Each row of the table is one of 12 crystals that contain gold. The columns give the density of states near the Fermi level and mean nearest-neighbour distance. These are results of PBEsol calculations in VASP 6.6.1.

| crystal | DOS within 0.2 eV of the Fermi level (states/eV per atom) | mean nearest-neighbour distance (Å) |
|---|---|---|
| Co3Au (Cu3Au type) | 1.060 | 2.575 |
| Mn3Zn4Au (Cmmm) | 0.627 | 2.614 |
| AgAu2Pt3 (Amm2) | 0.469 | 2.767 |
| In3AgAu2 (P3m1) | 0.428 | 2.842 |
| NbAuP2 (R-3m) | 0.416 | 2.587 |
| Mg2Au3 (P-3m1) | 0.342 | 2.726 |
| AgAu4Pd (P-6m2) | 0.336 | 2.681 |
| Cs2AuCl4 (I4/mmm) | 0.316 | 2.780 |
| CuAgAuSn (Pmmm) | 0.298 | 2.863 |
| Zn2Au (I4/mmm) | 0.253 | 2.697 |
| GaAu2Si2B (P-6m2) | 0.236 | 2.413 |
| In2Cu3Au (P-6m2) | 0.212 | 2.596 |

The highest density of states near the Fermi level in the table belongs to Co3Au, at 1.060 states/eV per atom. The lowest belongs to In2Cu3Au, at 0.212 states/eV per atom. There is no clear link between the mean nearest-neighbour distance and the density of states near the Fermi level in this set.